## Distance to the site's neighbours and maximum atomic spin moment of point defects in crystals that contain silicon

This table lists the distance to the site's neighbours and maximum atomic spin moment of 15 point defects in crystals that contain silicon, calculated with PBEsol in VASP.

```
crystal,crystal structure,defect,mean distance to neighbours (Å),max. spin moment of an atom (μB)
In2Si2O7,C2/m,7.14% N,1.68,0.49
SnSiO4,Pc,12.5% N,1.74,0.57
ZrSiO4,F-43m,"Al-doped, cell of 24 atoms",1.75,0.11
Si2GeN4,Pm,6.25% C,1.82,0.35
SiO2,C2,"F-doped, cell of 36 atoms",1.86,0.14
SiGeO4,Pmn2_1,12.5% N,1.86,0.56
Si2N2O,Cmc2_1,"F-doped, cell of 30 atoms",1.88,0.14
Hf2SiSnO8,I-4m2,"Sb-doped, cell of 48 atoms",1.95,0.20
Mg2TiSiO6,R3,"Nb-doped, cell of 40 atoms",2.01,0.37
SiGeN2O,Cm,"Sb-doped, cell of 30 atoms",2.04,0.21
VCrSiC,R3m,25% Ta,2.12,0.00
CoSi2,fluorite,"Mn-doped, cell of 24 atoms",2.33,1.06
HfCoNiSi2,I-4m2,11.1% Au,2.39,0.41
CdCu2SiSe4,I-4,25% Mn,2.45,3.75
KLaSiS4,P2_1/m,12.5% Cl,2.86,0.18
```

CdCu2SiSe4 with 25% Mn shows the largest maximum atomic spin moment in the set, 3.75 μB, while VCrSiC with 25% Ta shows the smallest, 0.00 μB. The maximum atomic spin moment does not follow the distance to the site's neighbours in any evident way within this set.